For 13 point defects in crystals that contain aluminium, we calculated the maximum atomic spin moment and maximum gap near the Fermi level with r2SCAN+D4, using VASP. The results are given below. The crystal structures had been relaxed with r2SCAN before these calculations.

| crystal | crystal structure | defect | max. spin moment of an atom (μB) | max. gap near the Fermi level (eV) |
|---|---|---|---|---|
| Al2SiO5 | P-1 | Si vacancy (site 1 of 2), cell of 31 atoms | 0.74 | 4.2 |
| LuAl3O6 | R3 | Lu vacancy, cell of 39 atoms | 0.57 | 5.1 |
| AlGaO3 | R32 | Al vacancy, cell of 39 atoms | 0.53 | 4.2 |
| Al3B5N8 | Cm | B vacancy (site 4 of 5), cell of 31 atoms | 0.52 | 1.4 |
| Mg2Al3GaO8 | Cm | Mg vacancy (site 2 of 2), cell of 27 atoms | 0.52 | 3.3 |
| Al2GaIn3N6 | Cm | N interstitial, cell of 25 atoms | 0.40 | 0.7 |
| Al2InN3 | P3m1 | Cd-doped, cell of 36 atoms | 0.40 | 0.9 |
| Al3Ga2In3N8 | Pm | 6.25% C | 0.33 | 0.7 |
| AlGaAg2S4 | I-4 | Ga vacancy, cell of 31 atoms | 0.24 | 1.8 |
| Sr3AlO4F | I4/mcm | Cd-doped, cell of 36 atoms | 0.20 | 3.9 |
| Al3SbAs2 | I-4m2 | Al-on-Sb antisite, cell of 30 atoms | 0.16 | 0.5 |
| Al2GaInS6 | R3 | Hg-doped, cell of 30 atoms | 0.09 | 1.6 |
| Al2SbAs | P3m1 | As-on-Al antisite (site 6 of 6), cell of 48 atoms | 0.00 | 0.2 |

The Si vacancy in Al2SiO5 has the largest maximum atomic spin moment in the table, and the As-on-Al antisite in Al2SbAs has the smallest maximum atomic spin moment. Where the maximum atomic spin moment is larger, the maximum gap near the Fermi level is usually larger too. The B vacancy in Al3B5N8 departs from this trend. Its maximum atomic spin moment is larger than that of Cd-doped Sr3AlO4F (0.52 μB against 0.20 μB), yet its maximum gap near the Fermi level is smaller (1.4 eV against 3.9 eV). A second exception is found for the N interstitial in Al2GaIn3N6 and Hg-doped Al2GaInS6. The N interstitial in Al2GaIn3N6 has the larger maximum atomic spin moment of the two (0.40 μB against 0.09 μB), yet its maximum gap near the Fermi level is smaller than that of Hg-doped Al2GaInS6 (0.7 eV against 1.6 eV). The Al vacancy in AlGaO3 and the B vacancy in Al3B5N8 are close in maximum atomic spin moment (0.53 μB versus 0.52 μB) but differ clearly in maximum gap near the Fermi level (4.2 eV versus 1.4 eV).